The table lists the band gap, Debye temperature and longitudinal speed of sound of 7 crystals of space group Fmm2, all calculated with PBEsol in VASP.

| crystal | band gap (eV) | elastic Debye temperature (K) | longitudinal speed of sound (km/s) |
|---|---|---|---|
| Al2B2P3N | 0.00 | 743.97 | 9.328 |
| Mg6SbAs2P | 0.90 | 331.31 | 5.127 |
| Mg2ZnHgTe2S2 | 0.90 | 205.78 | 3.795 |
| Ga2Ag2TeSe3 | 0.00 | 197.00 | 3.688 |
| Sc2Ag2TeSe3 | 1.25 | 124.65 | 3.487 |
| CsRbPt3S4 | 1.45 | 133.40 | 2.344 |
| Cs2SnBr3Cl3 | 1.64 | 127.13 | 2.175 |

Crystals with a larger band gap mostly have a lower longitudinal speed of sound. Mg6SbAs2P and Ga2Ag2TeSe3 go against the tendency. With 0.90 eV against 0.00 eV, the band gap of Mg6SbAs2P is larger, while its longitudinal speed of sound, 5.127 km/s, is higher than that of Ga2Ag2TeSe3, 3.688 km/s.

With PBEsol, calculated band gaps tend to fall below the measured values.